## Calculated density and c-axis Drude plasma energy of crystals of space group P4/mmm

For this report, the density and c-axis Drude plasma energy of 10 crystals of space group P4/mmm were calculated with r2SCAN using the unnamed plane-wave code, and the results are collected in the following table.

```
crystal	density (g/cm³)	c-axis Drude plasma energy (eV)
TaNbP2	8.6	7.9
Ru4SiGe	9.3	6.5
TiAl3Ni2	5.2	4.1
AlRu3Mo2	10.2	4.5
Ta3GaRu2	14.0	2.6
Ta2NbMo3	12.4	7.3
Ti3W	8.1	4.2
TiAlMo2	7.0	6.4
Y3Zn2Pd	6.3	3.2
HfNbC2	10.4	6.7
```

There is no clear link between the density and the c-axis Drude plasma energy in the data collected here. The density ranges from 5.2 g/cm³ for TiAl3Ni2, which has the lowest density, up to 14.0 g/cm³ for Ta3GaRu2, which has the highest density.

A mean density of 11.7 g/cm³ is found for the 3 crystals that contain tantalum, against 8.1 g/cm³ for all the others. AlRu3Mo2 and HfNbC2 have nearly the same density (10.2 g/cm³ and 10.4 g/cm³), but their c-axis Drude plasma energy differs clearly, being 4.5 eV for AlRu3Mo2 and 6.7 eV for HfNbC2.